So what we're looking at is change in volume per atom and distance to the site's neighbours for 10 point defects in crystals that contain vanadium, all calculated with PET-OMAD-S in UPET.

```
crystal  crystal structure                      defect  change in volume (%)  mean distance to neighbours (Å)
HfV2           cubic Laves                       25% W                 −3.24                           2.9591
VAg3Te4              P-43m                    12.5% Bi                 −0.89                           2.7463
Ta3V3B4               P2/m                     12.5% N                 −0.88                           2.1556
NbVW2                 P2/m                    12.5% Re                 −0.57                           2.7109
Zr2V3Fe               R-3m                    12.5% Sc                 −0.12                           2.9987
V3Si                 Pm-3n  Ge-doped, cell of 32 atoms                  0.47                           2.6242
VSi2                P6_222                    5.56% Ge                  0.75                           2.5860
ZrHfV4               F-43m  Na-doped, cell of 24 atoms                  1.23                           3.1198
VRuCN                 P3m1  Sb-doped, cell of 32 atoms                  3.40                           2.1814
ZrV2           cubic Laves                      25% Ta                  6.04                           2.6286
```

The change in volume per atom spans from −3.24 % for HfV2 with 25% W up to 6.04 % for ZrV2 with 25% Ta. Distance to the site's neighbours and change in volume per atom don't seem to be connected in any clear way for these crystals.

For the change in volume per atom, the 3 crystals that contain zirconium give a mean of 2.38 %, and all the others a mean of −0.14 %. Compare Ge-doped V3Si and ZrV2 with 25% Ta. Their distance to the site's neighbours is nearly the same, 2.6242 Å and 2.6286 Å, but their change in volume per atom differs clearly, 0.47 % against 6.04 %.